**Crystals of three elements and their net spin moment per atom and formation energy**

This section treats 8 crystals of three elements. The table gives their net spin moment per atom and formation energy, each computed with r2SCAN in GPAW.

```
crystal            net moment per atom (μB)  formation energy (eV/atom)
Co3RhRu (Cm)                           1.58                       0.101
MnPtGe (P4_2/mmc)                      1.45                      -0.417
FeGePb (Pbcm)                          0.83                       0.254
Fe3SO6 (R3)                            0.40                      -1.171
HfVO4 (I4_1md)                         0.17                      -3.097
Na2VO3 (Cmc2_1)                        0.17                      -2.287
RbV2O5 (Pmmn)                          0.12                      -2.554
CrWO6 (P4/mmm)                         0.00                      -1.696
```

FeGePb shows the highest formation energy in the table (0.254 eV/atom), while HfVO4 shows the lowest (-3.097 eV/atom). The table shows a general tendency for the net spin moment per atom to rise as the formation energy rises. Compare CrWO6 with HfVO4. The formation energy of CrWO6 is higher (-1.696 eV/atom against -3.097 eV/atom), while its net spin moment per atom is smaller (0.00 μB against 0.17 μB). The mean formation energy is -2.161 eV/atom among the 5 crystals that contain oxygen and -0.021 eV/atom among the others.